This table collects our r2SCAN results for the mean nearest-neighbour distance, density of states near the Fermi level and phonon-limited resistivity at 300 K of 12 crystals that contain germanium. We run all calculations in the unnamed plane-wave code.

\begin{tabular}{lrrr}
\hline
crystal & mean nearest-neighbour distance (Å) & DOS within 0.2 eV of the Fermi level (states/eV per atom) & resistivity from phonons at 300 K (μΩ cm) \\
\hline
VGe2 (P6\_222) & 2.58 & 0.58 & 77.6 \\
TaW2Ge6 (C222) & 2.63 & 0.32 & 66.5 \\
ZrPtGe2 (P4/nmm) & 2.70 & 0.48 & 38.4 \\
ZrNiGe2 (P4/nmm) & 2.56 & 0.61 & 28.5 \\
SrNiGe3 (I4mm) & 2.55 & 0.33 & 20.6 \\
TiWGe2 (P4mm) & 2.67 & 0.48 & 18.1 \\
Ti2NbSi4Ge2 (C222) & 2.57 & 0.29 & 15.1 \\
MoGe (WC type) & 2.57 & 0.36 & 15.0 \\
NbWSi2Ge2 (Cmmm) & 2.67 & 0.25 & 14.8 \\
NiPdGe (P4/nmm) & 2.39 & 0.16 & 11.7 \\
Ta2Si3Ge (P4mm) & 2.69 & 0.26 & 10.7 \\
PdPtGe (I-4m2) & 2.53 & 0.27 & 6.1 \\
\hline
\end{tabular}

The phonon-limited resistivity at 300 K ranges from 6.1 μΩ cm for PdPtGe to 77.6 μΩ cm for VGe2. Crystals with a higher density of states near the Fermi level mostly have a higher phonon-limited resistivity at 300 K as well. The tendency does not hold for TiWGe2 and TaW2Ge6. Although TiWGe2 has the higher density of states near the Fermi level of the two, 0.48 states/eV per atom against 0.32 states/eV per atom, its phonon-limited resistivity at 300 K of 18.1 μΩ cm is lower than the 66.5 μΩ cm of TaW2Ge6.